Calculated minimum direct gaps of crystals that contain oxygen

For 14 crystals that contain oxygen, we report the minimum direct gaps as obtained from calculations with r2SCAN, run in VASP. Structural relaxation was done in a separate, earlier step with PBE, and the values here were computed on the resulting structures. The column with the mean atomic mass is taken from the formula of each crystal rather than from the calculations.

\begin{tabular}{lrrr}
\hline
crystal & structure & mean atomic mass (u) & minimum direct gap (eV) \\
\hline
LiScIr4O8 & F-43m & 68 & 1.704 \\
Ca2TeO & R-3m & 56 & 1.057 \\
ZrHfO4 & P2\_1/m & 56 & 4.889 \\
Sr2HfTiO6 & Pmm2 & 50 & 3.255 \\
Sr2ZrSnO6 & P4/mmm & 48 & 4.137 \\
Sr2ZrSnO6 & I4/m & 48 & 4.510 \\
LaYMgO4 & I4mm & 45 & 3.362 \\
ScInO3 & C2/m & 42 & 3.380 \\
ScZn3InO6 & R3m & 41 & 1.716 \\
ZnO & zinc blende & 41 & 1.062 \\
TiTeO4 & Cmmm & 40 & 1.077 \\
AlGaTeO6 & P-42\_1m & 36 & 1.884 \\
Y2SiGeO7 & Cm & 36 & 4.993 \\
SiGeO4 & Cc & 27 & 4.773 \\
\hline
\end{tabular}

The minimum direct gap ranges from 1.057 eV for Ca2TeO up to 4.993 eV for Y2SiGeO7. The minimum direct gaps do not follow the mean atomic masses in any clear way across this set. The mean minimum direct gap is 1.339 eV among the 3 crystals that contain tellurium and 3.435 eV among the rest.